## Mean nearest-neighbour distance, formation energy and density calculated for crystals that contain sulfur

For this part of the report, 11 crystals that contain sulfur were calculated with MACE-MPA-0 in MACE, and their mean nearest-neighbour distance, formation energy and density are given in the table. The mean atomic mass was not calculated in the runs. It was worked out from the chemical formula.

| crystal | structure | mean nearest-neighbour distance (Å) | formation energy (eV/atom) | density (g/cm³) | mean atomic mass (u) |
|---|---|---|---|---|---|
| LaNbPb2S2O4 | Pmm2 | 2.191 | −1.731 | 5.9 | 77 |
| Sr2CuSO2 | Immm | 2.203 | −1.762 | 4.6 | 50 |
| Co3PtSnS2 | R-3m | 2.292 | −0.124 | 8.8 | 79 |
| NaAgGeS3 | P2_1 | 2.364 | −0.533 | 3.4 | 50 |
| ZnCd7S8 | Cm | 2.517 | −0.660 | 4.5 | 69 |
| Zr2TiS6 | P-3m1 | 2.553 | −1.209 | 4.4 | 47 |
| Zn2Cd4Se5S | P3m1 | 2.567 | −0.650 | 5.1 | 84 |
| Sn2TeS3 | Ima2 | 2.662 | −0.292 | 4.8 | 77 |
| RbK3SeS4 | R3m | 2.771 | −0.673 | 2.3 | 46 |
| SnPb2SeS2 | I4mm | 2.936 | −0.496 | 6.8 | 113 |
| La4BiSbS4 | P4/mmm | 2.990 | −1.529 | 5.5 | 101 |

I found that a higher density usually went together with a higher mean atomic mass. LaNbPb2S2O4 and Zn2Cd4Se5S went against this. With 5.9 g/cm³, LaNbPb2S2O4 had a higher density than Zn2Cd4Se5S, which had 5.1 g/cm³. Even so, the mean atomic mass of LaNbPb2S2O4, 77 u, was lower than that of Zn2Cd4Se5S, 84 u. The atoms of Zn2Cd4Se5S took up more room than those of LaNbPb2S2O4 (27.33 Å³ against 21.93 Å³ per atom), which made Zn2Cd4Se5S less dense even though its atoms were heavier. Of all the crystals in the table, Co3PtSnS2 had the highest density (8.8 g/cm³), and RbK3SeS4 had the lowest density (2.3 g/cm³).